Each of the 13 crystals that contain zirconium in the table was calculated with r2SCAN using the unnamed plane-wave code, and the columns give their density and effective electron mass.

| crystal | structure | density (g/cm³) | electron mass (mₑ) |
|---|---|---|---|
| K4ZrCO6 | Imm2 | 2.8 | 0.6 |
| MgZrN2 | P3m1 | 4.7 | 0.8 |
| ZrTiO4 | I-4m2 | 4.4 | 0.8 |
| Na2La2Zr3O10 | I4/mmm | 5.1 | 1.2 |
| Sr3Zr2SnO9 | Cmmm | 5.6 | 0.9 |
| ZrTi3O8 | Pm | 2.9 | 1.7 |
| Zr2Sn3O10 | Cmmm | 6.2 | 0.5 |
| Zr4Se7S | C2 | 3.9 | 0.9 |
| Ba2SrZr2SnO9 | Cmmm | 6.2 | 0.9 |
| ZrGe2SnO8 | P-1 | 6.7 | 0.3 |
| ZrHfSn2O6 | R3m | 6.9 | 0.4 |
| Sr2ZrHfO6 | P4/mmm | 6.4 | 0.5 |
| KZr2BiO6 | I-42m | 6.4 | 0.5 |

Of the crystals listed, ZrHfSn2O6 has the highest density, 6.9 g/cm³, and K4ZrCO6 the lowest, 2.8 g/cm³. The effective electron mass and the density run roughly against each other: a larger effective electron mass usually comes with a lower density. Na2La2Zr3O10 and K4ZrCO6 show that the rule can fail. The effective electron mass is larger for Na2La2Zr3O10 (1.2 mₑ) than for K4ZrCO6 (0.6 mₑ), whereas the density is higher for Na2La2Zr3O10 (5.1 g/cm³) than for K4ZrCO6 (2.8 g/cm³). Not all of these crystals are necessarily possible to make, and calculations like these do not settle the matter. Some of them exist only on paper.